For 12 point defects in crystals that contain silicon, the change in volume per atom and distance to the site's neighbours are given in the following table. The values were obtained from calculations with PBE in VASP.

```json
[
  {"crystal": "Si3Ge4Sn", "crystal structure": "Amm2", "defect": "25% Bi, −2.4% biaxial strain in the (010) plane", "change in volume (%)": 9.2, "mean distance to neighbours (Å)": 2.747},
  {"crystal": "SiGe", "crystal structure": "P-3m1", "defect": "4.17% Pb", "change in volume (%)": 1.4, "mean distance to neighbours (Å)": 2.588},
  {"crystal": "Si3SnO8", "crystal structure": "C2/m", "defect": "4.17% N", "change in volume (%)": 0.5, "mean distance to neighbours (Å)": 1.914},
  {"crystal": "SiGe7", "crystal structure": "P3m1", "defect": "P-doped, cell of 32 atoms", "change in volume (%)": 0.2, "mean distance to neighbours (Å)": 2.468},
  {"crystal": "SiSn", "crystal structure": "Imm2", "defect": "16.7% Bi, −1.2% biaxial strain in the (001) plane", "change in volume (%)": 2.1, "mean distance to neighbours (Å)": 2.841},
  {"crystal": "SrNbRu2Si2", "crystal structure": "P4mm", "defect": "12.5% Bi", "change in volume (%)": 1.3, "mean distance to neighbours (Å)": 2.915},
  {"crystal": "Si5GeN8", "crystal structure": "Pm", "defect": "S-doped, cell of 28 atoms", "change in volume (%)": 2.9, "mean distance to neighbours (Å)": 2.321},
  {"crystal": "SiC", "crystal structure": "zinc blende", "defect": "12.5% P", "change in volume (%)": 7.5, "mean distance to neighbours (Å)": 2.178},
  {"crystal": "Ti3TaSi4", "crystal structure": "Pmmm", "defect": "25% As", "change in volume (%)": 3.5, "mean distance to neighbours (Å)": 2.844},
  {"crystal": "WSi2", "crystal structure": "I4/mmm", "defect": "Ni-doped, cell of 27 atoms", "change in volume (%)": -0.1, "mean distance to neighbours (Å)": 2.599},
  {"crystal": "WSiC2", "crystal structure": "R3m", "defect": "12.5% P", "change in volume (%)": 5.8, "mean distance to neighbours (Å)": 2.185},
  {"crystal": "NiSi2", "crystal structure": "fluorite", "defect": "6.25% Zn", "change in volume (%)": 1.7, "mean distance to neighbours (Å)": 2.481}
]
```

The change in volume per atom does not follow the distance to the site's neighbours in any clear way for the crystals listed here. Of all crystals in the table, SrNbRu2Si2 with 12.5% Bi has the largest distance to the site's neighbours, 2.915 Å, while Si3SnO8 with 4.17% N has the smallest distance to the site's neighbours, 1.914 Å.